# Computed work function and density of states near the Fermi level: films that contain silicon

This page collects calculated work function and density of states near the Fermi level for 15 films that contain silicon. The calculations were carried out in VASP 6.6.1 at the LDA level. All structures had been relaxed beforehand, with PBE.

| crystal | crystal structure | film | work function (eV) | DOS within 0.2 eV of the Fermi level (states/eV per atom) |
|---|---|---|---|---|
| MoSi2(001) | I4/mmm | 3.9 Å | 4.592 | 1.15 |
| W3Si5Ge(010) | Fmm2 | 6.9 Å | 4.604 | 0.72 |
| PdPtSi2(100) | Pmn2_1 | 7.1 Å | 5.040 | 0.39 |
| Co3Ni2Si10(100) | C2/m | 11.0 Å | 5.123 | 0.37 |
| TiSi(010) | Cmmm | 8.4 Å | 3.886 | 0.89 |
| NiPtSiGe(010) | Pmc2_1 | 18.0 Å | 5.013 | 0.41 |
| HfCo2WSi2(010) | Pmc2_1 | 21.2 Å | 4.071 | 0.61 |
| CoNi2Si6(100) | I4/mmm | 5.7 Å | 5.200 | 0.50 |
| VSi2(0001) | P6_422 | 6.4 Å | 4.438 | 1.08 |
| CoNiSi2(010) | Pmc2_1 | 5.8 Å | 4.611 | 0.78 |
| CoSi2(111) | fluorite | 18.6 Å | 5.291 | 0.49 |
| CoAuSi4(11-20) | R-3m | 5.9 Å | 5.053 | 0.45 |
| WSiGe(100) | I4mm | 8.2 Å | 5.082 | 0.56 |
| TiSi2(001) | Fddd | 4.3 Å | 4.226 | 0.81 |
| Pd2SiGe(100) | Pmn2_1 | 7.0 Å | 4.837 | 0.35 |

In general, the density of states near the Fermi level is lower where the work function is larger. This does not hold for every pair. CoNi2Si6(100) has a larger work function than Pd2SiGe(100) (5.200 eV against 4.837 eV), but a higher density of states near the Fermi level (0.50 states/eV per atom against 0.35 states/eV per atom). The density of states near the Fermi level of MoSi2(001), 1.15 states/eV per atom, is the highest value in the table. At the other end, 0.35 states/eV per atom is obtained for Pd2SiGe(100).